Mean nearest-neighbour distance and band gap of films with (10-10) faces that contain bromine

The table holds mean nearest-neighbour distance and band gap for 6 films with (10-10) faces that contain bromine. The values come from PBEsol calculations run in GPAW.

| crystal | crystal structure | film | mean nearest-neighbour distance (Å) | band gap (eV) |
|---|---|---|---|---|
| RbZnBr3(10-10) | P6_3/mmc | 12.7 Å | 2.77 | 3.192 |
| KAgBr2(10-10) | P-3m1 | 3.7 Å | 2.86 | 2.271 |
| CsCdBr3(10-10) | P6_3/mmc | 19.8 Å | 2.95 | 2.964 |
| LiBr(10-10) | wurtzite | 14.3 Å | 2.48 | 4.818 |
| Ge3Sn3Br2(10-10) | – | 11 Å, H-capped, Br at the surface | 2.49 | 0.000 |
| MgSn2Br6(10-10) | P-31m | 12.3 Å | 2.71 | 2.010 |

Sorting by mean nearest-neighbour distance gives no recognisable order in band gap. The largest band gap in the table belongs to LiBr(10-10) (4.818 eV), the smallest to Ge3Sn3Br2(10-10) (0.000 eV). LiBr(10-10) and Ge3Sn3Br2(10-10) have nearly the same mean nearest-neighbour distance (2.48 Å and 2.49 Å) but clearly different band gap (4.818 eV and 0.000 eV).